# Crystals that contain aluminium: minimum direct gaps

Listed below are 11 crystals that contain aluminium with their minimum direct gaps, as obtained from PBE0@PBE calculations in GPAW. Prior to these calculations, all structures were relaxed with r2SCAN. No calculation is required for the mean atomic mass, which is fixed by the formula.

<table>
<tr><th>crystal</th><th>structure</th><th>minimum direct gap (eV)</th><th>mean atomic mass (u)</th></tr>
<tr><td>Al3GaP4</td><td>Cc</td><td>2.92</td><td>34.3</td></tr>
<tr><td>InAlN2</td><td>P3m1</td><td>2.29</td><td>42.5</td></tr>
<tr><td>Al3GaSb4</td><td>Cc</td><td>1.97</td><td>79.7</td></tr>
<tr><td>GaAl3As4</td><td>Cc</td><td>2.71</td><td>56.3</td></tr>
<tr><td>Al3SbAs2</td><td>P3m1</td><td>1.72</td><td>58.8</td></tr>
<tr><td>GaAlP2</td><td>P-4m2</td><td>3.00</td><td>39.7</td></tr>
<tr><td>AlIn2N3</td><td>I-4m2</td><td>2.08</td><td>49.8</td></tr>
<tr><td>Al2SbAs</td><td>R3m</td><td>1.75</td><td>62.7</td></tr>
<tr><td>AlIn3P4</td><td>P-43m</td><td>2.54</td><td>61.9</td></tr>
<tr><td>TaAl2BiO8</td><td>P2</td><td>3.94</td><td>47.7</td></tr>
<tr><td>GaAl3N4</td><td>Cc</td><td>5.18</td><td>25.8</td></tr>
</table>

For most crystals in the table, a larger minimum direct gap is accompanied by a lower mean atomic mass. Against this tendency, the mean atomic mass of Al3GaSb4 (79.7 u) is higher than that of Al3SbAs2 (58.8 u), even though the minimum direct gap of Al3GaSb4 (1.97 eV) is larger than that of Al3SbAs2 (1.72 eV). The 3 crystals that contain antimony have a mean minimum direct gap of 1.81 eV, the remaining ones a mean of 3.08 eV.